Computed electron affinity, ionisation energy and minimum direct gap of films with (001) faces

Scope: 8 films with (001) faces. Quantities: electron affinity, ionisation energy and minimum direct gap. All were calculated with WC in SIESTA. Geometry relaxation was done with a different method, PBE, before these calculations.

| crystal | crystal structure | film | electron affinity (eV) | ionisation energy (eV) | minimum direct gap (eV) |
|---|---|---|---|---|---|
| YN(001) | rock salt | 9.8 Å | 2.7 | 2.916 | 0.19 |
| SrCuO2(001) | Cmcm | 4.0 Å | 3.7 | 4.010 | 0.46 |
| Mg2ZnO3(001) | Immm | 9.1 Å | 2.7 | 4.208 | 1.46 |
| K2Au2GeSe4(001) | Fddd | 11.8 Å | 3.2 | 4.743 | 1.62 |
| In2WO6(001) | P4_2/mnm | 4.8 Å | 4.3 | 5.045 | 0.81 |
| Na4SnS4(001) | P-42_1c | 14.0 Å | 3.7 | 5.718 | 2.02 |
| TiO2(001) | Pnma | 18.1 Å | 3.9 | 6.266 | 2.61 |
| ZnSnO3(001) | C2/m | 22.9 Å | 6.1 | 7.573 | 1.54 |

TiO2(001) has the largest minimum direct gap in the table, at 2.61 eV. YN(001) has the smallest, at 0.19 eV. Sorting by minimum direct gap roughly sorts by ionisation energy too. A larger minimum direct gap mostly means a higher ionisation energy. Na4SnS4(001) and ZnSnO3(001) do not fit. With 2.02 eV against 1.54 eV, Na4SnS4(001) has the larger minimum direct gap. Its ionisation energy, 5.718 eV, is nonetheless lower than that of ZnSnO3(001), 7.573 eV.